For 12 fluorine interstitials, maximum gap near the Fermi level and maximum shift of a host atom were calculated with r2SCAN+rVV10 using the unnamed code. The results are listed below.

```
crystal,crystal structure,defect,max. gap near the Fermi level (eV),max. shift of a host atom (Å)
Mg2ZnCdO4,P4/mmm,"F interstitial, cell of 33 atoms",1.54,1.236
Ge2BiSbTe5,R3m,"F interstitial, cell of 37 atoms",0.33,1.215
TiCoSb,half-Heusler,"F interstitial, cell of 25 atoms",0.50,0.935
SiGe,zinc blende,"F interstitial, cell of 33 atoms",0.47,0.821
MgO,rock salt,"F interstitial, cell of 55 atoms",2.77,0.792
ZrVF6,Fm-3m,"F interstitial, cell of 33 atoms",1.84,0.481
CsCl,CsCl type,"F interstitial, cell of 33 atoms",4.42,0.388
Y3Sc4N7,C2/m,"F interstitial, cell of 43 atoms",0.66,0.335
W2Mo2TeSe7,Cm,"F interstitial, cell of 25 atoms",0.79,0.273
NiO2,P-3m1,"F interstitial, cell of 28 atoms",0.68,0.238
CdHgS2,R3m,"F interstitial, cell of 29 atoms",0.64,0.216
W2Mo2Te5Se2S,Cm,"F interstitial, cell of 25 atoms",0.72,0.112
```

Across these crystals, maximum shift of a host atom and maximum gap near the Fermi level vary without a clear connection. Of all entries, the F interstitial in Mg2ZnCdO4 shows the largest maximum shift of a host atom and the F interstitial in W2Mo2Te5Se2S the smallest: 1.236 Å against 0.112 Å.